Defect formation energy, maximum shift of a host atom and outward shift of the neighbours of lanthanum vacancies

Calculated values of the defect formation energy, maximum shift of a host atom and outward shift of the neighbours for 10 lanthanum vacancies are summarized below. The calculations used r2SCAN as implemented in the unnamed code.

```
crystal   crystal structure                                       defect  defect formation energy (eV)  max. shift of a host atom (Å)  mean outward shift of neighbours (Å)
La4BiSb3              Pm-3m  La vacancy (next to 6 Sb), cell of 31 atoms                           6.1                          0.054                                 0.054
LaSb              rock salt                 La vacancy, cell of 31 atoms                           3.1                          0.049                                 0.049
LaSi                   Pnma                 La vacancy, cell of 31 atoms                           1.4                          0.106                                 0.046
LaRu2As2             I4/mmm                 La vacancy, cell of 24 atoms                           3.5                          0.109                                 0.019
LaSbTe               P4/nmm                 La vacancy, cell of 23 atoms                           6.8                          0.097                                 0.006
Th3LaZn2               Fmm2                 La vacancy, cell of 23 atoms                           2.5                          0.254                                -0.036
LaRh3B2              P6/mmm                 La vacancy, cell of 35 atoms                           2.6                          0.512                                -0.038
CaLaSn             P6_3/mmc                 La vacancy, cell of 35 atoms                           0.4                          0.536                                -0.074
La2Ni2Sn             P4/mbm                 La vacancy, cell of 29 atoms                           3.4                          0.297                                -0.133
LaCo2Ge                R-3m                 La vacancy, cell of 31 atoms                           3.8                          0.266                                -0.266
```

A larger outward shift of the neighbours is mostly accompanied by a smaller maximum shift of a host atom in this set, though not in every case. An example that departs from the trend is the La vacancy in LaRh3B2. Its outward shift of the neighbours of -0.038 Å lies above the -0.266 Å of the La vacancy in LaCo2Ge, yet its maximum shift of a host atom is larger: 0.512 Å against 0.266 Å. A mean outward shift of the neighbours of 0.036 Å is found for the 3 crystals that contain antimony, compared with -0.069 Å for the rest. The outward shift of the neighbours ranges from -0.266 Å for the La vacancy in LaCo2Ge to 0.054 Å for the La vacancy in La4BiSb3.

All defects considered here are neutral. Their energies refer to atoms exchanged with the pure elements.